# Table of density of states near the Fermi level, maximum shift of a host atom, defect formation energy and outward shift of the neighbours for point defects in crystals that contain sulfur

Below are 11 point defects in crystals that contain sulfur with their density of states near the Fermi level, maximum shift of a host atom, defect formation energy and outward shift of the neighbours. Every value comes from a PBE+D3(BJ) calculation in the unnamed plane-wave code.

<table>
<tr><th>crystal</th><th>crystal structure</th><th>defect</th><th>DOS within 0.4 eV of the Fermi level (states/eV per atom)</th><th>max. shift of a host atom (Å)</th><th>defect formation energy (eV)</th><th>mean outward shift of neighbours (Å)</th></tr>
<tr><td>TaSnS4</td><td>P2/m</td><td>Ta-on-Sn antisite, cell of 24 atoms</td><td>0.305</td><td>0.176</td><td>-1.651</td><td>-0.1</td></tr>
<tr><td>Pt3SnSe7S</td><td>Pm</td><td>Pt vacancy (next to 1 S and 5 Se), cell of 23 atoms</td><td>0.361</td><td>0.526</td><td>2.973</td><td>-0.1</td></tr>
<tr><td>ReMo3S8</td><td>Pmm2</td><td>Mo vacancy (site 2 of 3), cell of 23 atoms</td><td>0.371</td><td>0.123</td><td>4.676</td><td>-0.1</td></tr>
<tr><td>HfNb2SnS8</td><td>P3m1</td><td>S vacancy (site 8 of 8), cell of 47 atoms</td><td>0.345</td><td>0.713</td><td>1.749</td><td>-0.1</td></tr>
<tr><td>TaWS4</td><td>P-3m1</td><td>Ta vacancy, cell of 47 atoms</td><td>0.298</td><td>0.069</td><td>5.572</td><td>0.0</td></tr>
<tr><td>NbMoS4</td><td>P-6m2</td><td>Mo vacancy, cell of 23 atoms</td><td>0.713</td><td>0.058</td><td>6.838</td><td>0.0</td></tr>
<tr><td>VMoS4</td><td>P-6m2</td><td>V vacancy, cell of 23 atoms</td><td>0.297</td><td>0.089</td><td>5.341</td><td>0.1</td></tr>
<tr><td>TaSn2S6</td><td>P-3m1</td><td>Sn-on-S antisite (site 1 of 3), cell of 36 atoms</td><td>0.284</td><td>0.177</td><td>1.909</td><td>0.1</td></tr>
<tr><td>TiReMo2S8</td><td>Pmm2</td><td>S vacancy (next to 1 Mo and 2 Ti), cell of 23 atoms</td><td>0.378</td><td>0.328</td><td>2.574</td><td>0.1</td></tr>
<tr><td>NbPtSe3S</td><td>P3m1</td><td>Se-on-S antisite, cell of 24 atoms</td><td>0.445</td><td>0.214</td><td>0.379</td><td>0.2</td></tr>
<tr><td>ZrHf2Nb2S10</td><td>Cm</td><td>S vacancy (site 4 of 10), cell of 29 atoms</td><td>0.265</td><td>0.341</td><td>2.786</td><td>0.3</td></tr>
</table>

The density of states near the Fermi level ranges from 0.265 states/eV per atom for the S vacancy in ZrHf2Nb2S10 to 0.713 states/eV per atom for the Mo vacancy in NbMoS4. The outward shift of the neighbours does not follow the density of states near the Fermi level in any clear way within this set. A mean density of states near the Fermi level of 0.442 states/eV per atom holds for the 4 crystals that contain niobium, against 0.328 states/eV per atom for the rest. Neutral defects only. The reference for exchanged atoms is the pure elements.